### Selected films with (001) faces that contain oxygen and their calculated band gap and ionisation energy

This table gives calculated values of the band gap and ionisation energy for 8 films with (001) faces that contain oxygen. The calculations used r2SCAN and were carried out in the unnamed plane-wave code. Prior to these calculations, the structures were relaxed with PBE.

```
crystal       crystal structure    film  band gap (eV)  ionisation energy (eV)
YTaO4(001)                 P2_1   5.4 Å           2.88                   3.691
Mg2ZnO3(001)               Immm  18.2 Å           2.02                   4.570
VO2(001)                 rutile   4.3 Å           0.24                   5.345
SrMgO2(001)                Pnma  11.4 Å           3.26                   5.749
MgGeO3(001)                C2/m  22.9 Å           1.97                   6.583
GaInO3(001)                C2/m  11.9 Å           0.90                   6.780
HfO2(001)                P2_1/c   5.3 Å           4.76                   7.380
ZnSnO3(001)                C2/m  22.9 Å           2.01                   8.024
```

The highest ionisation energy in the table belongs to ZnSnO3(001), with 8.024 eV. The lowest ionisation energy is that of YTaO4(001), with 3.691 eV. No evident connection between the ionisation energy and the band gap can be discerned in these data.